We calculated the maximum zone-centre phonon frequency without LO shift and Young's modulus of 9 crystals of space group Cm with PET-OMAD-S, running the calculations in UPET 0.3.1. The table gathers the results.

<table>
<tr><th>crystal</th><th>max. phonon at Γ, no LO shift (cm⁻¹)</th><th>Young's modulus (GPa)</th></tr>
<tr><td>Zn4TeSe3</td><td>221</td><td>68.12</td></tr>
<tr><td>In6SbAs5</td><td>221</td><td>63.15</td></tr>
<tr><td>GaAlSb2</td><td>239</td><td>68.68</td></tr>
<tr><td>MgHgS2</td><td>347</td><td>41.45</td></tr>
<tr><td>Zn3CdO4</td><td>527</td><td>83.29</td></tr>
<tr><td>Ga3B3Sb4As2</td><td>577</td><td>111.06</td></tr>
<tr><td>Zr3HfC2N2</td><td>637</td><td>378.80</td></tr>
<tr><td>YScAlN3</td><td>671</td><td>288.10</td></tr>
<tr><td>Sc2Al3Ga2N7</td><td>717</td><td>366.16</td></tr>
</table>

Sort the rows by Young's modulus and the maximum zone-centre phonon frequency without LO shift mostly climbs along with it, so a higher Young's modulus usually means a higher maximum zone-centre phonon frequency without LO shift. Not every pair follows this rule. Zn4TeSe3 has a higher Young's modulus than MgHgS2 (68.12 GPa against 41.45 GPa), yet its maximum zone-centre phonon frequency without LO shift is lower: 221 cm⁻¹ against 347 cm⁻¹. Group the crystals by whether they contain nitrogen. The 3 that do have a mean maximum zone-centre phonon frequency without LO shift of 675 cm⁻¹, the others one of 355 cm⁻¹.